All values in the table were calculated with r2SCAN+D4 using the unnamed code. They cover the shear modulus, bulk modulus and minimum direct gap of 8 crystals of three elements.

| crystal | structure | shear modulus (GPa) | bulk modulus (GPa) | minimum direct gap (eV) |
|---|---|---|---|---|
| Al3BN4 | P-43m | 159 | 235.45 | 4.0 |
| LuGaO3 | R-3 | 72 | 195.22 | 4.6 |
| Al3BAs4 | P-43m | 55 | 87.09 | 1.4 |
| Ga4AsP3 | Amm2 | 56 | 86.40 | 1.7 |
| GaAlAs2 | R3m | 47 | 76.32 | 1.4 |
| Li3SI | R3 | 17 | 27.50 | 4.1 |
| Na3SI | Pm-3m | 13 | 21.25 | 3.2 |
| K3SI | R3 | 5 | 12.15 | 2.3 |

The minimum direct gap does not follow the shear modulus in any clear way. The 3 crystals that contain arsenic have a mean minimum direct gap of 1.5 eV. For the others, the mean is 3.6 eV.